## Crystals of space group Cm: mean nearest-neighbour distance and density

Listed below are 14 crystals of space group Cm with their mean nearest-neighbour distance and density, as obtained from PET-OMat-S calculations in UPET. The mean atomic mass listed in the table follows from the formula of each crystal rather than from the computed results.

```
crystal      mean atomic mass (u)  mean nearest-neighbour distance (Å)  density (g/cm³)
Ni3RhRu                        76                                2.533             10.5
CoNi2Ag3                       83                                2.531              9.5
Ta3AlCo6Ir2                   109                                2.439             13.5
Si3Ge5                         56                                2.423              4.1
Si13Ge                         31                                2.368              2.5
Ti2Pt2SeS7                     66                                2.367              5.5
MgMnSeO                        44                                2.349              4.6
Ta4WMoC2N4                     90                                2.220             13.9
Si11C                          27                                2.211              2.4
AlGa5PN5                       40                                1.989              5.1
Al4Ga4PN7                      32                                1.938              4.4
Si2SnC3                        35                                1.936              4.7
Al3Ga5N8                       34                                1.927              5.0
B4SbN3                         26                                1.575              3.9
```

Among the listed crystals, the mean nearest-neighbour distance of Ni3RhRu is largest and that of B4SbN3 is smallest, with 2.533 Å and 1.575 Å respectively. The mean atomic mass and the mean nearest-neighbour distance largely increase together: the larger the mean nearest-neighbour distance, the higher the mean atomic mass in most cases. One deviation is found for Si3Ge5 and Ta4WMoC2N4. The mean nearest-neighbour distance is 2.423 Å for Si3Ge5 and 2.220 Å for Ta4WMoC2N4, while the mean atomic mass is 56 u and 90 u, so the mean atomic mass of Si3Ge5 is lower despite its larger mean nearest-neighbour distance.